We calculated the minimum direct gaps of 10 crystals with the cubic perovskite structure with SCAN, using GPAW, and the results are collected in the table. The structures used here were not relaxed with the same method. They had been relaxed earlier with PBE. The mean atomic mass is not a calculated result. It follows directly from the formula.

```
crystal  mean atomic mass (u)  minimum direct gap (eV)
SrHfO3                   62.8                      4.6
SrZrO3                   45.4                      4.2
LaGaO3                   51.3                      4.1
BaZrO3                   55.3                      3.9
HfPbO3                   86.7                      2.8
PbZrO3                   69.3                      2.7
SrSnO3                   50.9                      2.5
BaTiO3                   46.6                      2.3
PbTiO3                   60.6                      2.0
BaSnO3                   60.8                      1.5
```

Of all the crystals listed, SrHfO3 has the largest minimum direct gap (4.6 eV) and BaSnO3 the smallest (1.5 eV). Between the minimum direct gap and the mean atomic mass there is no clear relation in this table. The 3 crystals that contain strontium have a mean minimum direct gap of 3.8 eV, the others one of 2.8 eV.